# Computed outward shift of the neighbours and maximum shift of a host atom of point defects in crystals that contain cobalt

The following table holds the outward shift of the neighbours and maximum shift of a host atom of 10 point defects in crystals that contain cobalt. All values come from calculations with PET-OMat-S in UPET.

| crystal | crystal structure | defect | mean outward shift of neighbours (Å) | max. shift of a host atom (Å) |
|---|---|---|---|---|
| Ti2CoNi3Si6 | Amm2 | Ni-on-Si antisite (next to 2 Co, 2 Ni, 4 Si and 2 Ti), cell of 24 atoms | -0.02 | 0.18 |
| NbAlCo2 | Heusler | Nb-on-Co antisite, cell of 32 atoms | 0.07 | 0.07 |
| FeCoPd | Imm2 | Fe-on-Co antisite, cell of 27 atoms | 0.00 | 0.01 |
| VCoSb | half-Heusler | Co-on-V antisite, cell of 24 atoms | 0.08 | 0.08 |
| CoNi3Si8 | Pmmm | Ni vacancy (site 2 of 2), cell of 23 atoms | -0.13 | 0.15 |
| Fe3Co2Ni | P4/mmm | Ni vacancy, cell of 23 atoms | -0.05 | 0.09 |
| La3Co4Sn13 | Pm-3n | Sn vacancy (12-fold site), cell of 39 atoms | -0.01 | 0.03 |
| Nb4CoP | P4/mcc | Co vacancy, cell of 23 atoms | -0.02 | 0.05 |
| CoNiGe4 | R-3m | Co vacancy, cell of 23 atoms | -0.04 | 0.10 |
| CoRu2Sn | Heusler | Co-on-Sn antisite, cell of 32 atoms | -0.11 | 0.33 |

The Co-on-V antisite in VCoSb has the largest outward shift of the neighbours in the table (0.08 Å), and the Ni vacancy in CoNi3Si8 has the smallest outward shift of the neighbours (-0.13 Å). Crystals with a larger outward shift of the neighbours mostly have a smaller maximum shift of a host atom. A case that does not fit is the comparison of the Co-on-V antisite in VCoSb (outward shift of the neighbours 0.08 Å, maximum shift of a host atom 0.08 Å) with the Sn vacancy in La3Co4Sn13 (outward shift of the neighbours -0.01 Å, maximum shift of a host atom 0.03 Å), where the larger outward shift of the neighbours is accompanied by a larger maximum shift of a host atom. For the 4 crystals that contain nickel, the mean outward shift of the neighbours is -0.06 Å, compared with 0.00 Å for the rest.